Below are density and volume per atom of 10 crystals of space group P3m1, calculated with PBEsol using VASP 6.6.1. The mean atomic mass is not a calculated result. It follows from the formula.

```
crystal      density (g/cm³)  mean atomic mass (u)  volume per atom (Å³)
AgPtRu2                 14.4                126.27                 14.51
TiMoSeS                  7.0                 63.71                 15.17
Ga4As3N                  5.4                 64.71                 19.75
TaW3Mo2N6               13.8                 84.03                 10.14
AlGaIn4Sb6               5.4                107.21                 32.72
Zr3HfCN3                 8.8                 63.27                 11.93
PtTeO                   11.7                112.89                 16.05
ZnBeTeSe                 5.2                 70.24                 22.36
Co2Ni6Si3Ge              8.1                 52.24                 10.74
Zn3Cd3Se2S4              4.9                 68.30                 23.08
```

On the whole, density runs against volume per atom: where the volume per atom is larger, the density tends to be lower. AgPtRu2 and Co2Ni6Si3Ge go against this: AgPtRu2 has the larger volume per atom of the two (14.51 Å³ against 10.74 Å³), yet its density is higher, 14.4 g/cm³ against 8.1 g/cm³.

Heavier atoms account for the difference. With a mean atomic mass of 126.27 u against 52.24 u for Co2Ni6Si3Ge, AgPtRu2 ends up denser, although each of its atoms occupies more volume. Split by whether they contain selenium, the crystals differ in mean density: 5.7 g/cm³ for those 3, 9.7 g/cm³ for the others. Density ranges from 4.9 g/cm³ for Zn3Cd3Se2S4 up to 14.4 g/cm³ for AgPtRu2.